### Computed mean nearest-neighbour distance, density and formation energy, crystals that contain antimony

Calculations with PBEsol in VASP 6.6.1 gave the mean nearest-neighbour distance, density and formation energy shown below for 11 crystals that contain antimony. Mean atomic mass is derived from the formula, not from the calculations.

```
crystal        structure  mean nearest-neighbour distance (Å)  density (g/cm³)  formation energy (eV/atom)  mean atomic mass (u)
BaCaPd4Sb4        I4/mmm                               2.8409             7.68                       -0.64                109.01
GaIn6SbAs6           R3m                               2.6113             5.58                       -0.19                 95.00
Al3Ga3Sb4As2          Cm                               2.5478             4.77                       -0.16                 77.25
Ga4InSb3P2          Imm2                               2.4721             5.25                       -0.15                 82.09
Al8InBSb4As6          Pm                               2.4535             4.28                       -0.13                 63.90
Zn4Sn4Sb2AsP5         P1                               2.4382             5.11                       -0.11                 75.60
Ga2In3Sb5            R3m                               2.7186             5.63                       -0.07                109.27
Sb4Te3Se3             Cm                               2.8007             6.46                       -0.01                110.68
In3Bi2Sb            Pmm2                               3.0562             8.52                       -0.01                147.36
TaGe2Sb              R3m                               2.6349             9.22                        0.18                111.99
Cr3WSb4             P2/m                               2.6880             8.72                        0.28                103.36
```

Crystals with a higher density mostly have a higher mean atomic mass as well. One exception is Cr3WSb4 against Sb4Te3Se3: Cr3WSb4 has the higher density (8.72 g/cm³ against 6.46 g/cm³), yet its mean atomic mass is lower (103.36 u against 110.68 u).

The heavier atoms of Sb4Te3Se3 would raise its density. Its volume per atom of 28.465 Å³, against 19.678 Å³ for Cr3WSb4, lowers it by more. Density being mean atomic mass divided by volume per atom, Sb4Te3Se3 ends up the less dense crystal. Mean density: 4.94 g/cm³ for the 4 crystals that contain arsenic, 7.35 g/cm³ for the rest. The density is highest for TaGe2Sb, at 9.22 g/cm³, and lowest for Al8InBSb4As6, at 4.28 g/cm³.